For 7 crystals that contain oxygen, the band gap and effective electron mass were computed at the LAK level with VASP 6.6.1. The table gives the results. All crystals entered the calculations in structures previously relaxed with PBE. The mean atomic mass listed here is derived from the formula rather than calculated.

| crystal | mean atomic mass (u) | band gap (eV) | electron mass (mₑ) |
|---|---|---|---|
| TaSbO5 (I4mm) | 54.7 | 2.37 | 0.88 |
| HfGeO4 (Pnc2) | 52.5 | 3.90 | 0.54 |
| ScIn3O6 (R3) | 48.5 | 2.84 | 0.29 |
| GeSnO4 (Pmn2_1) | 42.6 | 1.60 | 0.21 |
| ZrGeO4 (P4/nbm) | 38.0 | 4.14 | 1.30 |
| Mg3Zn2CdO6 (Cm) | 34.3 | 1.98 | 0.30 |
| KScTi2O6 (Amm2) | 27.6 | 3.10 | 4.05 |

The table shows a tendency for the band gap to rise along with the effective electron mass. Compare TaSbO5 and HfGeO4: the effective electron mass is 0.88 mₑ for TaSbO5 and 0.54 mₑ for HfGeO4, while the band gap is 2.37 eV and 3.90 eV. Against the tendency, the band gap of TaSbO5 is smaller.